## Mean nearest-neighbour distance and density of states near the Fermi level for crystals of space group Cmmm that contain carbon

Below are 12 crystals of space group Cmmm that contain carbon with their mean nearest-neighbour distance and density of states near the Fermi level. Each value was computed in VASP at the PBE level.

```
crystal    mean nearest-neighbour distance (Å)  DOS within 0.2 eV of the Fermi level (states/eV per atom)
V4CN3                                     2.04                                                       0.78
TaRu3C4                                   2.16                                                       0.65
Ti4CN                                     2.10                                                       0.58
TaMo3C4                                   2.20                                                       0.55
NbV3C4                                    2.10                                                       0.51
TaV3C4                                    2.10                                                       0.50
Hf4CN                                     2.25                                                       0.46
Ti4CN3                                    2.13                                                       0.38
Ta3NbC4                                   2.23                                                       0.34
HfTa2NbC4                                 2.25                                                       0.32
ZrTa2WC4                                  2.23                                                       0.31
Hf4CN3                                    2.27                                                       0.27
```

Top of the range in mean nearest-neighbour distance: Hf4CN3, 2.27 Å. Bottom: V4CN3, 2.04 Å. In most cases, where the density of states near the Fermi level is higher, the mean nearest-neighbour distance is smaller. Compare TaRu3C4 and NbV3C4. TaRu3C4 has the higher density of states near the Fermi level, 0.65 states/eV per atom against 0.51 states/eV per atom. Its mean nearest-neighbour distance, 2.16 Å, is still larger than the 2.10 Å of NbV3C4.